For this report, 11 crystals of space group I4/mmm were studied. Their densities, as calculated with PBE in CP2K 2026.2, are shown in the table. The mean atomic mass in the table is not a result of the calculations. It follows directly from the formula of each crystal.

```
crystal     mean atomic mass (u)  density (g/cm³)
Si                         28.09              2.2
Y2Sc3N5                    38.27              4.9
Co2Ni3Si10                 38.32              4.9
ZrCr2N3                    39.54              6.4
Sc4Sb2O                    62.76              5.2
TiGe2                      64.38              6.4
Ga4Pt                      94.79              8.1
Mo                         95.95              9.9
SrIn4                     109.38              5.9
Sr2Bi                     128.07              5.2
ZrPb3                     178.21             10.7
```

The mean atomic mass and the density seem to follow each other: in most cases, a crystal with a higher mean atomic mass also has a higher density. Sr2Bi and ZrCr2N3 go against this tendency. Sr2Bi has the higher mean atomic mass of the two (128.07 u against 39.54 u), but its density (5.2 g/cm³) is lower than that of ZrCr2N3 (6.4 g/cm³). It may seem surprising that Sr2Bi is less dense than ZrCr2N3 while having the heavier atoms. The explanation is the volume per atom, which is 41.2 Å³ for Sr2Bi and 10.3 Å³ for ZrCr2N3. Density is the mean atomic mass divided by this volume, and the larger volume outweighs the higher mass. Looking at the density, the two ends of the range are ZrPb3 with 10.7 g/cm³ and Si with 2.2 g/cm³.